Below are mean nearest-neighbour distance and surface energy of 7 films that contain antimony, all computed with MACE-MPA-0 using MACE 0.3.16.

```
crystal          crystal structure    film  mean nearest-neighbour distance (Å)  surface energy (J/m²)
CaSb2O6(11-20)               P-31m   8.0 Å                               2.0177                   1.28
Ge2BiSbTe5(010)                 Cm   6.1 Å                               2.8270                   0.08
HgSbTe2(11-20)               P-6m2   5.2 Å                               2.8561                   0.05
GeSb2Te4(10-11)               R-3m  11.2 Å                               2.8805                   0.16
InNi2Sb(100)                Pmn2_1   3.8 Å                               2.4973                   0.74
PdSb2(001)                    C2/c  15.0 Å                               2.6431                   0.57
Ge2Sb2Te5(010)                  Cm   6.1 Å                               2.7898                   0.08
```

Crystals whose surface energy is higher tend to have a smaller mean nearest-neighbour distance. One case against the tendency is GeSb2Te4(10-11) versus Ge2BiSbTe5(010): surface energy 0.16 J/m² against 0.08 J/m², but mean nearest-neighbour distance 2.8805 Å against 2.8270 Å, so the mean nearest-neighbour distance of GeSb2Te4(10-11) is larger. GeSb2Te4(10-11) shows the largest mean nearest-neighbour distance here (2.8805 Å), while CaSb2O6(11-20) shows the smallest (2.0177 Å).